**Lattice parameter a, formation energy and minimum optical phonon frequency of crystals of space group P-62m that contain nitrogen**

Below are 6 crystals of space group P-62m that contain nitrogen. For each one the lattice parameter a, formation energy and minimum optical phonon frequency were calculated with PET-OMAD-S, using UPET.

```
crystal    a (Å)  formation energy (eV/atom)  min. optical phonon at Γ (cm⁻¹)
TaNb3V2N6   4.97                      -1.330                              190
Nb2RuN3     5.15                      -0.549                             -235
Ta2WN3      5.18                      -1.097                              150
ZrTa2N3     5.23                      -1.436                              170
Re3S3N2     6.56                       0.550                             -143
Hf3S3N2     6.72                      -0.781                             -162
```

Sort the crystals by minimum optical phonon frequency. The formation energy then mostly falls. So a higher minimum optical phonon frequency tends to mean a lower formation energy. The trend fails for TaNb3V2N6 and ZrTa2N3. Their minimum optical phonon frequency values are 190 cm⁻¹ and 170 cm⁻¹. Their formation energy values are -1.330 eV/atom and -1.436 eV/atom. The formation energy of TaNb3V2N6 is higher, although its minimum optical phonon frequency is higher. The minimum optical phonon frequency ranges from -235 cm⁻¹ for Nb2RuN3 to 190 cm⁻¹ for TaNb3V2N6. The mean minimum optical phonon frequency is 170 cm⁻¹ for the 3 crystals that contain tantalum. For the others it is -180 cm⁻¹.

A minus sign in the frequency column marks an imaginary frequency. The table contains at least one such entry. This tells us that the structure is not stable in this form.